Results for films that contain zinc: band gap, density of states near the Fermi level, work function and surface energy

For each of 8 films that contain zinc, the table gives band gap, density of states near the Fermi level, work function and surface energy. Values are results of PBEsol calculations carried out with Quantum ESPRESSO.

```
crystal,crystal structure,film,band gap (eV),DOS within 0.2 eV of the Fermi level (states/eV per atom),work function (eV),surface energy (J/m²)
Zn2Al3(001),Immm,7.1 Å,0.0,0.5,4.1,1.061
ZnCu(11-20),R-3m,5.3 Å,0.0,0.3,4.4,1.459
Zr2ZnAl2Ni(010),C2/m,3.8 Å,0.0,1.0,4.1,1.829
ZnNiTe2(10-10),P-3m1,14.6 Å,0.0,0.6,4.8,0.417
CaMnZn2(100),P4/nmm,8.1 Å,0.0,0.8,3.0,0.299
YZnPt(110),I4mm,12.4 Å,0.0,0.5,3.6,0.968
ZnBeHg2(001),P2_1,18.8 Å,0.0,0.3,4.6,0.329
ZnAl4Pd(11-20),R-3m,6.2 Å,0.0,0.4,4.5,1.291
```

In these data the surface energy is not a useful indicator of the work function.